We start from a table of 7 crystals of space group P-4m2 that contain phosphorus. For each one it gives the volume per atom, density and band gap, as calculated with r2SCAN+D3(BJ)-ATM in the unnamed code.

| crystal | volume per atom (Å³) | density (g/cm³) | band gap (eV) |
|---|---|---|---|
| In2PN | 20.044 | 5.69 | 0.0 |
| Ga2SbP | 24.006 | 5.05 | 0.5 |
| In2AsP | 26.780 | 5.20 | 0.6 |
| Al3CuP2Se2 | 20.836 | 3.63 | 1.2 |
| B2AsP | 12.523 | 4.23 | 1.3 |
| GaInP2 | 22.654 | 4.52 | 1.4 |
| AlInP2 | 22.727 | 3.72 | 1.9 |

The largest volume per atom in the table is that of In2AsP, at 26.780 Å³. At the other end stands B2AsP, with 12.523 Å³. For this set, the density and the volume per atom appear to be unrelated. We use the relation density = mean atomic mass / volume per atom. For a mass in u and a volume in Å³, the result times 1.6605 is the density in g/cm³. Of the crystals in the table, 4 contain indium. Their mean volume per atom is 23.051 Å³, compared with 19.122 Å³ for all the others.